I calculated the volume per atom and density of 10 crystals that contain titanium with LDA in GPAW, and the results are in the table below. The mean atomic mass needs no calculation of this kind, since it follows from the formula of each crystal. The densities here are probably a little too high, since LDA usually gives volumes slightly smaller than measured.

| crystal | volume per atom (Å³) | density (g/cm³) | mean atomic mass (u) |
|---|---|---|---|
| TiO2 (P4_2/mnm) | 10.11 | 4.4 | 26.62 |
| TiO (WC type) | 9.19 | 5.8 | 31.93 |
| TiSe2 (CdI2 type) | 19.68 | 5.8 | 68.60 |
| TiAu (WC type) | 16.22 | 12.5 | 122.42 |
| BaTiO3 (P4mm) | 12.38 | 6.3 | 46.64 |
| TiAs (P6_3/mmc) | 16.36 | 6.2 | 61.39 |
| TiPt (CsCl type) | 15.11 | 13.3 | 121.47 |
| TiPd (P4/mmm) | 14.51 | 8.8 | 77.14 |
| TiTe (NiAs type) | 20.46 | 7.1 | 87.73 |
| TiC (WC type) | 10.29 | 4.8 | 29.94 |

Of all the crystals here, TiTe has the largest volume per atom (20.46 Å³), while TiO has the smallest (9.19 Å³). Looking down the columns, the crystals with the higher mean atomic mass usually also have the larger volume per atom.

TiPt and TiSe2 go against this. The mean atomic mass of TiPt is higher (121.47 u against 68.60 u), but its volume per atom is smaller than that of TiSe2 (15.11 Å³ against 19.68 Å³). Taking the 3 crystals that contain oxygen on their own, their volume per atom averages 10.56 Å³, against 16.09 Å³ for the rest.